This table holds calculated mean nearest-neighbour distance and density of states near the Fermi level for 13 crystals that contain nitrogen. The method was PBE, and the program SIESTA 5.4.2.

```
crystal            mean nearest-neighbour distance (Å)  DOS within 0.2 eV of the Fermi level (states/eV per atom)
HfTi2CN2 (Imm2)                                   2.16                                                       0.38
TiWN (P3m1)                                       2.10                                                       0.43
VMoN2 (P3m1)                                      2.11                                                       0.43
RuMoN2 (P6_3/mmc)                                 2.15                                                       0.77
Zr2Ti3N5 (I4/mmm)                                 2.15                                                       0.43
VMo2N3 (P-6m2)                                    2.13                                                       0.52
NbCrN2 (P4/mmm)                                   2.14                                                       0.49
CrMoN2 (P6_3/mmc)                                 2.07                                                       0.64
Zr4CN3 (Pm-3m)                                    2.32                                                       0.30
Zr3N2 (R-3c)                                      2.27                                                       0.42
ZrHfNb3CN4 (Imm2)                                 2.23                                                       0.42
ZrTi2V2N5 (Cm)                                    2.06                                                       0.62
TaW2N3 (R32)                                      2.21                                                       0.46
```

The mean nearest-neighbour distance ranges from 2.06 Å for ZrTi2V2N5 to 2.32 Å for Zr4CN3. As a tendency, the crystals whose mean nearest-neighbour distance is larger show a lower density of states near the Fermi level. Compared with TiWN, RuMoN2 has a larger mean nearest-neighbour distance, 2.15 Å against 2.10 Å. Its density of states near the Fermi level, however, is higher: 0.77 states/eV per atom against 0.43 states/eV per atom. A nearly equal mean nearest-neighbour distance (2.16 Å for HfTi2CN2, 2.15 Å for RuMoN2) does not bring an equal density of states near the Fermi level here: the values are 0.38 states/eV per atom and 0.77 states/eV per atom.